Table of band gap, electron affinity and ionisation energy for single layers

Calculations with PBE, performed in GPAW with local orbitals, provide the band gap, electron affinity and ionisation energy of the 12 single layers tabulated below. The crystal structures had been relaxed with PBEsol beforehand.

| crystal | band gap (eV) | electron affinity (eV) | ionisation energy (eV) |
|---|---|---|---|
| BiSb3Te4Se2 | 0.763 | 4.080 | 4.843 |
| Sc2Te2Se | 0.146 | 4.933 | 5.079 |
| MgTiO3 | 3.449 | 1.702 | 5.151 |
| BiSb3Te2Se4 | 0.888 | 4.427 | 5.315 |
| BiSbTeSe2 | 0.910 | 4.438 | 5.348 |
| ZrHf2Se6 | 0.333 | 5.043 | 5.377 |
| TiGeO3 | 1.695 | 3.887 | 5.582 |
| HgSbSeS2 | 1.042 | 4.652 | 5.695 |
| GeSiO3 | 4.480 | 1.274 | 5.754 |
| Zr2Hf2Se3S5 | 0.582 | 5.262 | 5.844 |
| ZrHfSeS3 | 0.675 | 5.322 | 5.997 |
| ZrHf2SeS5 | 0.818 | 5.187 | 6.005 |

The data suggest an inverse link between electron affinity and band gap, in the sense that a smaller band gap is mostly found together with a larger electron affinity. Against this tendency, HgSbSeS2 has a larger electron affinity than BiSb3Te4Se2 (4.652 eV and 4.080 eV) but a larger band gap (1.042 eV and 0.763 eV). The comparison between ZrHfSeS3 and Sc2Te2Se yields an additional exception, since ZrHfSeS3 combines the larger electron affinity (5.322 eV versus 4.933 eV) with a band gap that is larger than that of Sc2Te2Se (0.675 eV versus 0.146 eV).